For 20 crystals with the rutile structure, the density, volume per atom, lattice parameter c and minimum direct gap were calculated with r2SCAN, using VASP. The results are given in the following table.

| crystal | density (g/cm³) | volume per atom (Å³) | c (Å) | minimum direct gap (eV) |
|---|---|---|---|---|
| MgF2 | 3.2 | 10.727 | 3.035 | 8.11 |
| CaF2 | 2.7 | 15.940 | 3.573 | 7.55 |
| CaCl2 | 2.2 | 28.517 | 4.170 | 5.95 |
| MgCl2 | 2.4 | 21.698 | 3.703 | 5.57 |
| MgH2 | 1.5 | 9.974 | 2.989 | 5.27 |
| SrBr2 | 3.5 | 39.356 | 4.670 | 5.11 |
| ZnF2 | 4.9 | 11.591 | 3.138 | 4.20 |
| CaI2 | 3.8 | 42.947 | 4.667 | 3.82 |
| PbCl2 | 4.6 | 33.589 | 4.429 | 3.59 |
| CdF2 | 5.4 | 15.408 | 3.533 | 3.52 |
| CaH2 | 1.5 | 15.726 | 3.654 | 3.30 |
| CdCl2 | 4.0 | 25.466 | 3.938 | 3.13 |
| PbBr2 | 5.3 | 38.599 | 4.574 | 3.13 |
| CaC2 | 2.1 | 17.293 | 5.338 | 2.81 |
| ZnH2 | 4.4 | 8.474 | 2.711 | 2.40 |
| BaH2 | 3.1 | 25.067 | 4.378 | 2.28 |
| CdH2 | 5.4 | 11.659 | 3.124 | 2.27 |
| SnBr2 | 4.2 | 36.558 | 4.414 | 2.05 |
| FeF2 | 4.3 | 11.986 | 3.330 | 1.22 |
| SiS2 | 2.9 | 17.746 | 3.292 | 0.36 |

On the whole, the lattice parameter c increased with the volume per atom, so that crystals with a larger volume per atom mostly had a larger lattice parameter c. This did not hold for CaCl2 and CaC2. The volume per atom of CaCl2, 28.517 Å³, exceeded that of CaC2, 17.293 Å³, but the lattice parameter c of CaCl2 was smaller, at 4.170 Å against 5.338 Å. The 3 crystals that contain bromine had a mean lattice parameter c of 4.553 Å, against 3.706 Å for the others.